Calculated net spin moment per atom and density for crystals that contain hafnium

Using VASP with PBEsol, we calculated the net spin moment per atom and density of 7 crystals that contain hafnium. The table summarises these values. The mean atomic mass is simply worked out from the formula, so it is not a result of the calculations.

```
crystal	structure	mean atomic mass (u)	net moment per atom (μB)	density (g/cm³)
Zr2HfVO8	Amm2	45	0.1	7.07
Hf2TiRuO8	C222	53	0.2	6.93
HfFe2PbO6	R3	59	0.0	8.43
HfMnSi2	Pmn2_1	72	0.2	8.61
Hf4NbCrN6	P-3m1	79	0.1	12.22
HfTi2NbO8	Cmm2	41	0.1	6.11
Dy2Hf2O7	Fd-3m	72	0.9	9.37
```

Hf4NbCrN6 has the highest density of the table, 12.22 g/cm³. At the other end is HfTi2NbO8, with 6.11 g/cm³. There is a general tendency for the density to be higher in crystals whose mean atomic mass is higher. An exception appears with Hf2TiRuO8 and Zr2HfVO8. The density of Hf2TiRuO8 is lower (6.93 g/cm³, against 7.07 g/cm³ for Zr2HfVO8), even though Hf2TiRuO8 has the higher mean atomic mass (53 u, against 45 u). Density follows directly from two quantities: the mean atomic mass and the volume per atom. Dividing the first, in u, by the second, in Å³, and multiplying by 1.6605 yields g/cm³.